## Electron–phonon coupling constant and volume per atom across a set of crystals of two elements

Using the unnamed code at the PBEsol level, we computed the electron–phonon coupling constant and volume per atom of 11 crystals of two elements. The table collects these results.

```
crystal    structure  electron–phonon coupling λ  volume per atom (Å³)
YAu2          I4/mmm                       0.203                20.195
Cu3Ag           Cmmm                       0.148                12.780
TiRh3     Cu3Au type                       0.390                13.714
CaSi            Cmcm                       0.257                23.015
Au3Pt         I4/mmm                       0.106                16.465
LuPd3     Cu3Au type                       0.216                16.211
NiW           P4/mmm                       0.536                12.951
Pd3Pt          P-6m2                       0.603                14.730
AuPd3         I4/mmm                       0.237                15.134
LaPt2    cubic Laves                       0.202                19.383
NiB             Cmcm                       0.224                 7.840
```

The electron–phonon coupling constant is largest for Pd3Pt, at 0.603, and smallest for Au3Pt, at 0.106. We looked for a link between the electron–phonon coupling constant and the volume per atom in this table and found none that is clear.